For 8 crystals of three elements I calculated the density and band gap with PBE+D3(BJ), using CP2K, and collected the results below.

```
crystal      structure  density (g/cm³)  band gap (eV)
NaPO2             Imm2             2.31            2.0
SiGe3O8           Immm             5.58            1.8
Li3PSe4          I-42m             3.48            1.7
LiGaTe2          I-42d             4.75            1.6
GaInTe2          P-6m2             5.56            0.2
Ca2Hg3Ge          R-3m             8.64            0.0
LiAgO     half-Heusler             5.76            0.0
La4BiSb3         Pm-3m             6.83            0.0
```

Of all the crystals here, NaPO2 has the lowest density, 2.31 g/cm³, and Ca2Hg3Ge the highest, 8.64 g/cm³. On the whole, density goes down as band gap goes up: where the band gap is larger, the density tends to be lower. SiGe3O8 and LiGaTe2 go against this. SiGe3O8 has the larger band gap of the two (1.8 eV against 1.6 eV), yet its density is higher: 5.58 g/cm³ against 4.75 g/cm³.